## Results for point defects in crystals that contain lead: change in volume per atom and distance to the site's neighbours

We calculated the change in volume per atom and distance to the site's neighbours of 6 point defects in crystals that contain lead with PBE, running VASP, and the values are set out in the table below.

| crystal | crystal structure | defect | change in volume (%) | mean distance to neighbours (Å) |
|---|---|---|---|---|
| Pb6Se5S | C2/m | 10% P | −1.8 | 2.9512 |
| CdPb3S4 | Pmmm | 16.7% Sb | −1.5 | 2.8131 |
| Mg3PbTe2Se2 | R3m | Cu-doped, cell of 32 atoms | −1.1 | 2.8188 |
| MgPbSeS | R3m | As-doped, cell of 28 atoms | 0.3 | 2.7965 |
| Si4PbC5 | R3m | B-doped, cell of 30 atoms | 0.6 | 1.9392 |
| La2PbS4 | I-42d | Au-doped, cell of 28 atoms | 1.1 | 3.0628 |

Across these crystals, the distance to the site's neighbours did not follow the change in volume per atom in any recognisable way. Among the crystals of the table, Au-doped La2PbS4 had the largest distance to the site's neighbours, at 3.0628 Å, and B-doped Si4PbC5 the smallest, at 1.9392 Å.